# Films that contain arsenic, with calculated density of states near the Fermi level and work function

The table below lists density of states near the Fermi level and work function for 7 films that contain arsenic, calculated with PBEsol in VASP 6.6.1. The structures used were those relaxed previously with PBE, a separate method.

```
crystal         crystal structure    film  DOS within 0.2 eV of the Fermi level (states/eV per atom)  work function (eV)
AgAs2(001)                   Pnnm   9.1 Å                                                      0.407               4.300
Ni2AsI(11-20)               P-6m2   3.7 Å                                                      1.040               4.691
CoPdAs(010)                  Pnma   7.4 Å                                                      0.735               4.740
TiInAs2(11-20)               P3m1   8.4 Å                                                      0.652               4.749
CoAgAs4(010)               P2_1/c   6.0 Å                                                      0.276               4.761
VAs(100)                     Pnma  11.7 Å                                                      0.828               4.830
CoNiAs2(11-20)              P-3m1   7.2 Å                                                      0.629               5.029
```

In this table the work function and the density of states near the Fermi level show no clear relation.